Listed below are surface energy and mean nearest-neighbour distance for 19 films with (100) faces. None of the values is measured, since all come from PET-MAD-S 1.6+D3(BJ) calculations in UPET 0.3.1.

| crystal | crystal structure | film | surface energy (J/m²) | mean nearest-neighbour distance (Å) |
|---|---|---|---|---|
| GeO2(100) | P4_12_12 | 5.0 Å | 0.70 | 1.749 |
| ZrTiO4(100) | I-4m2 | 3.9 Å | 0.93 | 1.897 |
| HfWO4(100) | P2_1 | 5.0 Å | 1.43 | 1.962 |
| CsLiTeO4(100) | I-4 | 6.0 Å | 0.34 | 1.963 |
| Sc2InN3(100) | P2_1/m | 5.5 Å | 2.97 | 2.077 |
| YSc4N5(100) | I4/m | 3.6 Å | 1.97 | 2.096 |
| Cu2SiS3(100) | Cmc2_1 | 16.2 Å | 0.46 | 2.158 |
| YSc2InN4(100) | I-4m2 | 6.9 Å | 1.44 | 2.232 |
| Al2GaP3(100) | I-4m2 | 3.9 Å | 0.91 | 2.288 |
| Al2SeS(100) | Pmn2_1 | 9.4 Å | 0.80 | 2.293 |
| GaRu2P(100) | P2_1 | 14.1 Å | 2.65 | 2.318 |
| AlGa2P3(100) | I-4m2 | 5.8 Å | 1.13 | 2.326 |
| Al5As3P2(100) | I-4m2 | 5.9 Å | 1.09 | 2.381 |
| Cd2SeS(100) | Pmn2_1 | 4.3 Å | 0.45 | 2.489 |
| Al4BSb5(100) | Imm2 | 8.4 Å | 0.79 | 2.498 |
| Al4RuOs(100) | C2/m | 8.4 Å | 2.13 | 2.573 |
| Ag3BrCl2(100) | Immm | 8.0 Å | 0.50 | 2.655 |
| ZnCd2Te3(100) | I-4m2 | 9.1 Å | 0.41 | 2.695 |
| AlIn4Sb5(100) | Imm2 | 4.6 Å | 0.52 | 2.725 |

Within this table, the mean nearest-neighbour distance and the surface energy show no evident correlation. The mean nearest-neighbour distance is almost identical for GaRu2P(100) (2.318 Å) and AlGa2P3(100) (2.326 Å). The surface energy, by contrast, is 2.65 J/m² for GaRu2P(100) and 1.13 J/m² for AlGa2P3(100).